# Mean nearest-neighbour distance, density and minimum direct gap of crystals that contain oxygen

Below are 10 crystals that contain oxygen. For each, the table gives mean nearest-neighbour distance, density and minimum direct gap, calculated with r2SCAN in VASP.

| crystal | structure | mean nearest-neighbour distance (Å) | density (g/cm³) | minimum direct gap (eV) |
|---|---|---|---|---|
| Mg2Bi2O7 | C2/m | 2.01 | 5.926 | 1.055 |
| NaPb2BiO6 | P4mm | 2.14 | 7.721 | 1.091 |
| Sr2GaSbO6 | Fm-3m | 2.13 | 6.265 | 1.809 |
| ZrHfSiGeO8 | P-1 | 1.87 | 6.509 | 2.051 |
| Ca2ZnO3 | P-6m2 | 2.21 | 3.597 | 2.243 |
| KTi2BiO6 | I-42m | 2.08 | 6.189 | 2.508 |
| LaScAu2O4 | C2/m | 2.07 | 8.045 | 2.721 |
| Hf2TiSnO8 | I-42m | 1.97 | 8.314 | 2.734 |
| ZnCdSi4O10 | Amm2 | 1.74 | 4.650 | 3.983 |
| KYHf2O6 | P4/mmm | 2.18 | 7.227 | 3.993 |

KYHf2O6 has the largest minimum direct gap in the table, at 3.993 eV. Mg2Bi2O7 has the smallest minimum direct gap, at 1.055 eV. Knowing the density of a crystal here does not help predict its minimum direct gap.